Overview of crystals that contain sulfur with calculated effective electron mass, band gap and effective hole mass

The table lists the effective electron mass, band gap and effective hole mass of 12 crystals that contain sulfur, calculated with WC in SIESTA 5.4.2. A relaxation with PBE precedes these calculations and supplies the crystal structures. We take the mean atomic mass from the formula, not from the calculations.

| crystal | mean atomic mass (u) | electron mass (mₑ) | band gap (eV) | hole mass (mₑ) |
|---|---|---|---|---|
| Zn2PbSeS2 (P3m1) | 80.18 | 1.232 | 0.38 | 1.812 |
| CrAl3Cd2S8 (R-3m) | 43.87 | 0.589 | 1.32 | 1.207 |
| In8TeSeS6 (Cm) | 82.34 | 0.432 | 1.20 | 0.810 |
| CrAlCdS4 (Imma) | 45.66 | 0.375 | 1.02 | 0.986 |
| AlGaS3 (Cc) | 38.58 | 0.306 | 2.07 | 1.538 |
| BaPbSeS (R3m) | 113.89 | 0.245 | 1.66 | 0.406 |
| Al2Ga2Se3S3 (P1) | 52.65 | 0.226 | 1.61 | 1.377 |
| Mg3TeSeS (P3m1) | 51.92 | 0.204 | 1.40 | 0.460 |
| Hf3TiS8 (P-4m2) | 69.98 | 0.159 | 0.30 | 0.271 |
| Pb3SeS2 (Imm2) | 127.45 | 0.145 | 0.46 | 0.145 |
| MgCd4TeS4 (I-4m2) | 72.98 | 0.112 | 0.59 | 0.569 |
| Zn2CdSeS2 (P3m1) | 64.38 | 0.108 | 0.57 | 0.332 |

Where the effective hole mass is larger, the effective electron mass is mostly larger too. Al2Ga2Se3S3 departs from this tendency: its effective hole mass is larger than that of In8TeSeS6 (1.377 mₑ against 0.810 mₑ), yet its effective electron mass is smaller (0.226 mₑ against 0.432 mₑ).

The largest effective hole mass belongs to Zn2PbSeS2 (1.812 mₑ), the smallest to Pb3SeS2 (0.145 mₑ). Averaged over the 4 crystals that contain aluminium, the effective hole mass is 1.277 mₑ, compared with 0.601 mₑ for the rest. Calculations of this kind do not show whether all of these crystals can be made, and some of them exist only on paper.